Data brief on films that contain selenium: surface energy, mean nearest-neighbour distance and density of states near the Fermi level

For 13 films that contain selenium, I give the surface energy, mean nearest-neighbour distance and density of states near the Fermi level below. These are calculated values, obtained with r2SCAN as implemented in the unnamed code.

```
crystal	crystal structure	film	surface energy (J/m²)	mean nearest-neighbour distance (Å)	DOS within 0.2 eV of the Fermi level (states/eV per atom)
TiSe(001)	Pnma	9.4 Å	1.11	2.544	0.76
Ti2SeS(11-20)	P-6m2	9.8 Å	1.07	2.430	0.74
PdSe2(100)	Pa-3	12.6 Å	0.27	2.451	0.37
NbPSe(001)	Immm	12.4 Å	1.05	2.536	0.32
Cd2SeS(100)	P4/nmm	6.0 Å	0.78	2.663	0.18
ZnNiSe2(11-20)	R-3m	3.6 Å	0.45	2.314	0.95
CuSe(110)	zinc blende	3.8 Å	0.46	2.272	1.02
CuPSe(001)	Pnma	10.7 Å	1.09	2.210	0.48
Sc5As4Se(110)	I4/m	6.0 Å	1.26	2.609	0.39
PdAsSe(110)	P2_13	8.6 Å	0.77	2.413	0.41
Cd3SeS2(11-20)	P-3m1	5.8 Å	0.83	2.696	0.25
CdSe(110)	rock salt	9.9 Å	0.64	2.748	0.13
ThBiSe(100)	P4/nmm	10.8 Å	0.52	3.043	0.47
```

The density of states near the Fermi level and the mean nearest-neighbour distance tend to move in opposite directions in this table. I note an exception in TiSe(001) and PdAsSe(110). The density of states near the Fermi level is 0.76 states/eV per atom for TiSe(001) and 0.41 states/eV per atom for PdAsSe(110), and the mean nearest-neighbour distance is 2.544 Å and 2.413 Å, so the mean nearest-neighbour distance of TiSe(001) is larger.